Calculated band gap, volume per atom and formation energy for crystals of space group P-42_1m

Below are 8 crystals of space group P-42_1m with their band gap, volume per atom and formation energy. All values were calculated in GPAW 26.7.0 at the PBEsol level.

| crystal | band gap (eV) | volume per atom (Å³) | formation energy (eV/atom) |
|---|---|---|---|
| HfVO4 | 0.00 | 11.133 | −2.874 |
| HfNbO4 | 0.00 | 12.110 | −2.996 |
| HfTaO4 | 0.00 | 12.159 | −3.008 |
| ZrHfO4 | 3.76 | 12.590 | −3.492 |
| MgBi2O6 | 0.00 | 13.134 | −1.229 |
| ScAgS2 | 0.70 | 18.506 | −1.250 |
| BeTe3 | 0.29 | 28.887 | 0.205 |
| BaTe3 | 0.69 | 33.012 | −0.904 |

Range of volume per atom: from 11.133 Å³ for HfVO4 up to 33.012 Å³ for BaTe3. The volume per atom broadly follows the formation energy: a higher formation energy usually comes with a larger volume per atom.

HfVO4 goes against this: its formation energy is higher than that of ZrHfO4 (−2.874 eV/atom against −3.492 eV/atom), yet its volume per atom of 11.133 Å³ is smaller than the 12.590 Å³ of ZrHfO4. Averaged over the 5 crystals that contain oxygen, the volume per atom is 12.225 Å³. The remaining crystals average 26.802 Å³. In the series HfVO4 11.133 Å³, HfNbO4 12.110 Å³, HfTaO4 12.159 Å³, where a single element is exchanged down its group, each step increases the volume per atom.